## Values of mean nearest-neighbour distance and density for crystals of space group P4/nmm

The mean nearest-neighbour distance and density shown here for 17 crystals of space group P4/nmm come from SevenNet-0 calculations run in SevenNet 0.13.0.

| crystal | mean nearest-neighbour distance (Å) | density (g/cm³) |
|---|---|---|
| NiRu | 2.52 | 10.86 |
| NiPdGe | 2.41 | 9.48 |
| YPt2SnP | 2.66 | 10.39 |
| SmZnSi | 2.77 | 6.66 |
| ThSO | 2.61 | 8.62 |
| LiBeAs | 2.45 | 3.46 |
| CaCu2Sn2 | 2.75 | 6.24 |
| PbBrF | 2.79 | 7.11 |
| KSrHfBiO6 | 2.25 | 6.84 |
| Sr2FeCuSO3 | 2.21 | 5.08 |
| MnAgPtPb | 2.84 | 12.39 |
| CaTi2Pb2 | 2.96 | 6.89 |
| PrAl2Au2 | 2.73 | 9.40 |
| TaMoN | 2.21 | 12.82 |
| BaSrZrHfO6 | 2.25 | 6.63 |
| LaFeSi | 2.56 | 6.15 |
| MgInBi | 3.08 | 6.48 |

KSrHfBiO6 and CaTi2Pb2 have nearly the same density (6.84 g/cm³ and 6.89 g/cm³), but clearly different values of mean nearest-neighbour distance: 2.25 Å and 2.96 Å. The mean nearest-neighbour distance doesn't follow the density in any obvious pattern across this table.